For 10 crystals of three elements, the table gives band gaps. The values come from WC calculations that I run in GPAW 26.7.0. I relaxed the crystal structures beforehand with PBE, a different method from the one behind these values. Unlike the other columns, the mean atomic mass follows directly from the formula.

```
crystal           mean atomic mass (u)  band gap (eV)
TiTaRu4 (F-43m)                    106          0.000
PbSnS2 (P4/mmm)                     98          0.000
In2Cu3Sn2 (C2/m)                    94          0.000
ZnPbS2 (P4/mmm)                     84          0.000
BePbS2 (P4/mmm)                     70          0.000
YInN2 (R-3m)                        58          1.401
ZrHfO4 (Pc)                         56          3.709
HfTiO4 (I4_1/a)                     48          3.168
GeSn3O8 (Cmmm)                      46          0.510
ZrTiS4 (P-4m2)                      45          0.218
```

The crystals that contain oxygen (3 of them) have a mean band gap of 2.462 eV, the others one of 0.231 eV. Crystals with a higher mean atomic mass mostly have a smaller band gap, though not without exception. ZrHfO4 and ZrTiS4 go against this: ZrHfO4 has the higher mean atomic mass (56 u against 45 u), yet its band gap is larger, 3.709 eV against 0.218 eV.